The table lists 10 crystals that contain selenium with their density, formation energy and volume per atom, calculated with MACE-MPA-0+D3(BJ) in MACE. The column of mean atomic mass was obtained from the formula alone.

```json
[
  {"crystal": "Mg3Zn3Se4O2 (R32)", "density (g/cm³)": 4.463, "mean atomic mass (u)": 51, "formation energy (eV/atom)": -1.00, "volume per atom (Å³)": 19.1},
  {"crystal": "Al2Ag2SeS3 (C2)", "density (g/cm³)": 4.254, "mean atomic mass (u)": 56, "formation energy (eV/atom)": -0.76, "volume per atom (Å³)": 21.7},
  {"crystal": "Zn4Se3S (Cm)", "density (g/cm³)": 5.015, "mean atomic mass (u)": 66, "formation energy (eV/atom)": -0.73, "volume per atom (Å³)": 22.0},
  {"crystal": "Sb8SeS11 (Pm)", "density (g/cm³)": 4.803, "mean atomic mass (u)": 70, "formation energy (eV/atom)": -0.38, "volume per atom (Å³)": 24.3},
  {"crystal": "TiPtSe2S2 (P2/m)", "density (g/cm³)": 6.589, "mean atomic mass (u)": 78, "formation energy (eV/atom)": -0.75, "volume per atom (Å³)": 19.5},
  {"crystal": "MoSe2 (R3m)", "density (g/cm³)": 6.961, "mean atomic mass (u)": 85, "formation energy (eV/atom)": -0.70, "volume per atom (Å³)": 20.2},
  {"crystal": "GaIn3Te2SeS (Cm)", "density (g/cm³)": 5.310, "mean atomic mass (u)": 98, "formation energy (eV/atom)": -0.40, "volume per atom (Å³)": 30.5},
  {"crystal": "WTeSe (P-6m2)", "density (g/cm³)": 9.662, "mean atomic mass (u)": 130, "formation energy (eV/atom)": -0.31, "volume per atom (Å³)": 22.4},
  {"crystal": "Bi2TeSeS (Pm)", "density (g/cm³)": 7.419, "mean atomic mass (u)": 131, "formation energy (eV/atom)": -0.36, "volume per atom (Å³)": 29.4},
  {"crystal": "Bi3SbTe5Se (Cm)", "density (g/cm³)": 7.456, "mean atomic mass (u)": 147, "formation energy (eV/atom)": -0.24, "volume per atom (Å³)": 32.6}
]
```

Volume per atom: maximum for Bi3SbTe5Se (32.6 Å³), minimum for Mg3Zn3Se4O2 (19.1 Å³). A higher formation energy tends to go with a larger volume per atom, though not in every case. An exception is WTeSe: its formation energy is higher than that of GaIn3Te2SeS (-0.31 eV/atom against -0.40 eV/atom), yet its volume per atom is smaller (22.4 Å³ against 30.5 Å³). Mean volume per atom: 28.7 Å³ for the 4 crystals that contain tellurium, 21.1 Å³ for all others.